# Maximum atomic spin moment and band gap for a set of sheets that contain tin

Listed below are 6 sheets that contain tin together with their maximum atomic spin moment and band gap, as calculated in VASP 6.6.1 at the r2SCAN level. The crystal structures had been relaxed beforehand with a different method, LDA.

| crystal | max. spin moment of an atom (μB) | band gap (eV) |
|---|---|---|
| TaVSnS6 | 1.49 | 0.00 |
| MnSnP2SeS5 | 4.30 | 1.39 |
| MnSnP2Se4S2 | 4.28 | 1.25 |
| MnSnP2S6 | 4.30 | 1.48 |
| MnSnP2Se6 | 4.26 | 1.15 |
| MnSnP2Se5S | 4.27 | 1.18 |

The maximum atomic spin moment and the band gap tend to rise together: a larger maximum atomic spin moment mostly goes with a larger band gap.